For 8 point defects in crystals that contain germanium, the distance to the site's neighbours and change in volume per atom were calculated with WC, using SIESTA, and are summarised in the table.

| crystal | crystal structure | defect | mean distance to neighbours (Å) | change in volume (%) |
|---|---|---|---|---|
| ZnCu2GeSe2S2 | Pmn2_1 | 12.5% I | 2.6997 | 3.705 |
| Si3Ge2Sn | P3m1 | 12.5% As | 2.5249 | 0.527 |
| Si2GeC | Pmm2 | 12.5% P | 2.3242 | -0.652 |
| SiGe | Amm2 | 25% Sb, +1.5% biaxial strain in the (10-10) plane | 2.6228 | 5.053 |
| SrAg2Ge2 | I4/mmm | Ba-doped, cell of 25 atoms | 3.4599 | 1.209 |
| PdPt3Si2Ge2 | Pm | 12.5% Ga | 2.6575 | -0.277 |
| Ge3Sn | P6_3mc | 4.17% Ga | 2.5292 | -0.283 |
| Ge8Pb3C | Pm | 12.5% P | 2.4221 | -4.594 |

- Crystals with a larger change in volume per atom tend to have a larger distance to the site's neighbours as well, though not without exceptions.
- One departure from this is found for SiGe with 25% Sb compared with Ba-doped SrAg2Ge2. The change in volume per atom is larger for SiGe with 25% Sb (5.053 % against 1.209 %), but the distance to the site's neighbours is smaller (2.6228 Å against 3.4599 Å).
- For Ba-doped SrAg2Ge2, a distance to the site's neighbours of 3.4599 Å is obtained, the largest in the table. The smallest, 2.3242 Å, is obtained for Si2GeC with 12.5% P.